Listed here are densities of states near the Fermi level for 10 crystals that contain calcium. The values were obtained from calculations with PBE+D3(BJ) in GPAW. The calculations were performed on structures relaxed in advance with PBEsol. Unlike the other columns, the mean atomic mass follows from the formula alone.

```
crystal    structure  mean atomic mass (u)  DOS within 0.2 eV of the Fermi level (states/eV per atom)
CaZn2Ge2      P4/nmm                    63                                                      0.191
Ca2CdSb         Amm2                    79                                                      0.286
Ca2N            R-3m                    31                                                      0.298
Ca2GaSn         Amm2                    67                                                      0.319
Ca2GaPb         Amm2                    89                                                      0.328
CaZn2BiSb       Pmmm                   100                                                      0.395
Ca2SnSb         Amm2                    80                                                      0.562
Ca2GaSb         Amm2                    68                                                      0.651
Ca2InSb         Amm2                    79                                                      0.670
Ca2AlSb         Amm2                    57                                                      0.694
```

The highest density of states near the Fermi level in the table is found for Ca2AlSb (0.694 states/eV per atom), the lowest for CaZn2Ge2 (0.191 states/eV per atom). No clear relation between the mean atomic mass and the density of states near the Fermi level is seen in this table.